# Crystals that contain manganese: maximum atomic spin moments

We calculated the maximum atomic spin moments of 12 crystals that contain manganese. The method was PBEsol, and the runs were done in SIESTA. The geometries were fixed in advance. They had been relaxed with r2SCAN. The mean atomic mass is given by the composition. The calculations do not produce it.

| crystal | structure | max. spin moment of an atom (μB) | mean atomic mass (u) |
|---|---|---|---|
| MnCo2Pb | Heusler | 3.241 | 95 |
| MnFe2Pt5 | I4/mmm | 3.660 | 143 |
| LiMnF3 | R-3 | 4.505 | 24 |
| Rb2MnS2 | Ibam | 4.472 | 58 |
| MnCo5Pt2 | I4/mmm | 3.096 | 92 |
| ScMnFeBiO6 | R3 | 3.576 | 46 |
| MnFe2Ni | P4mm | 3.184 | 56 |
| Sc2MnFeO6 | R-3 | 3.600 | 30 |
| Mn3Cd2Re3Ge4 | Cmmm | 2.889 | 103 |
| KMnAgCl6 | P312 | 2.921 | 46 |
| Mn4AsC2Cl | P-6m2 | 2.799 | 44 |
| KLiMnCl6 | P312 | 2.903 | 35 |

- Put the mean atomic mass next to the maximum atomic spin moment. No clear pattern shows up in this set.
- 3 of the crystals contain chlorine. Their average maximum atomic spin moment comes to 2.874 μB. The other crystals average 3.580 μB.
- LiMnF3 has the largest maximum atomic spin moment here, 4.505 μB. Mn4AsC2Cl has the smallest, 2.799 μB.

One caveat: these calculations say nothing about whether each crystal can be made. Some are only known on paper.